Using the unnamed code with r2SCAN+SOC, the densities of states near the Fermi level were calculated for 13 crystals that contain tungsten, and the table below presents them side by side. Before these calculations, the crystal structures had been relaxed with a different method, namely r2SCAN. Unlike the other columns, the mean atomic mass is not computed from the calculations. It is fixed by the formula alone.

| crystal | DOS within 0.2 eV of the Fermi level (states/eV per atom) | mean atomic mass (u) |
|---|---|---|
| W2MoN3 (I4/mmm) | 0.31 | 84.28 |
| TaWC2 (P3m1) | 0.58 | 97.20 |
| HfWMoC2 (R3m) | 0.64 | 96.46 |
| ZrHfW2N4 (I-4m2) | 0.51 | 86.68 |
| WMo (Cmmm) | 0.47 | 139.90 |
| RuWN (I-4m2) | 0.72 | 99.64 |
| Ta5W4Mo (P4/mmm) | 0.70 | 173.61 |
| Nb4WMo5 (P4/mmm) | 0.57 | 103.52 |
| HfRuWC (P-6m2) | 0.44 | 118.85 |
| WGeC2 (P3m1) | 0.22 | 70.12 |
| WMo (C2/m) | 0.45 | 139.90 |
| WGeSn (C2/m) | 0.25 | 125.06 |
| Ta2WMoC4 (Amm2) | 0.60 | 86.22 |

- Of all the crystals in the table, RuWN has the highest density of states near the Fermi level, at 0.72 states/eV per atom, whereas WGeC2 has the lowest density of states near the Fermi level, at 0.22 states/eV per atom.
- Knowing the density of states near the Fermi level of a crystal in this table tells us little about its mean atomic mass, since the two are not related in any evident way.
- The 3 crystals that contain tantalum have a mean density of states near the Fermi level of 0.63 states/eV per atom, compared with 0.46 states/eV per atom for the remaining ones.

A calculation of this sort does not establish that a crystal can be made, and some of the crystals considered here exist only on paper.